**Computed values of maximum shift of a host atom and outward shift of the neighbours, point defects in crystals that contain germanium**

The table below lists 8 point defects in crystals that contain germanium with their maximum shift of a host atom and outward shift of the neighbours. All values were calculated with Tersoff in LAMMPS.

| crystal | crystal structure | defect | max. shift of a host atom (Å) | mean outward shift of neighbours (Å) |
|---|---|---|---|---|
| SiGe5 | P6_3mc | Ge vacancy (site 2 of 5), cell of 35 atoms | 0.17 | 0.13 |
| Si5Ge3 | Cm | Ge-on-Si antisite (site 2 of 5), cell of 32 atoms | 0.03 | 0.03 |
| Si3Ge5 | Pmm2 | Ge vacancy (site 3 of 4), +0.75% biaxial strain in the (100) plane, cell of 31 atoms | 0.22 | 0.18 |
| Si3Ge | Cm | Si vacancy (site 4 of 9), cell of 23 atoms | 0.22 | 0.12 |
| SiGe7 | P3m1 | Ge vacancy (site 3 of 7), cell of 71 atoms | 0.19 | 0.12 |
| Si6Ge | R3m | Si-on-Ge antisite (site 2 of 2), cell of 42 atoms | 0.04 | -0.03 |
| SiGe15 | P3m1 | Ge vacancy (site 10 of 15), cell of 47 atoms | 0.13 | 0.13 |
| SiGe | Pmma | Si-on-Ge antisite, −1.2% biaxial strain in the (100) plane, cell of 32 atoms | 0.03 | -0.03 |

In most cases, the crystal with the larger maximum shift of a host atom also has the larger outward shift of the neighbours. An exception: the Si vacancy in Si3Ge has a maximum shift of a host atom of 0.22 Å and the Ge vacancy in SiGe5 one of 0.17 Å, so the maximum shift of a host atom of the Si vacancy in Si3Ge is larger. Even so, the outward shift of the neighbours of the Si vacancy in Si3Ge (0.12 Å) is smaller than that of the Ge vacancy in SiGe5 (0.13 Å).